For 6 crystals of four elements we compute the minimum optical phonon frequency, maximum zone-centre phonon frequency without LO shift, minimum direct gap and density with PBE in GPAW 26.7.0. The table gives the values.

```
crystal	structure	min. optical phonon at Γ (cm⁻¹)	max. phonon at Γ, no LO shift (cm⁻¹)	minimum direct gap (eV)	density (g/cm³)
KNa2SbCl6	P4/m	-117.41	332	1.266	2.2
KAgPdBr4	Pmmm	-35.30	248	0.931	4.3
Cs2InAuBr6	I4/mmm	-28.76	206	1.373	4.6
Al2CuAgO4	P-6m2	62.73	788	1.831	5.5
LaTi2TaO8	I-4m2	97.89	839	2.636	5.6
Ge2SnTeSe2	P3m1	49.75	179	0.434	5.7
```

Crystals with a higher density mostly have a higher minimum optical phonon frequency as well. Ge2SnTeSe2 departs from this tendency. Its density is higher than that of Al2CuAgO4 (5.7 g/cm³ against 5.5 g/cm³), but its minimum optical phonon frequency is lower (49.75 cm⁻¹ against 62.73 cm⁻¹). Among the crystals, Ge2SnTeSe2 reaches the highest density with 5.7 g/cm³, while KNa2SbCl6 shows the lowest density with 2.2 g/cm³. We list imaginary phonon frequencies as negative numbers. Any negative entry therefore means that the structure is unstable in the given form.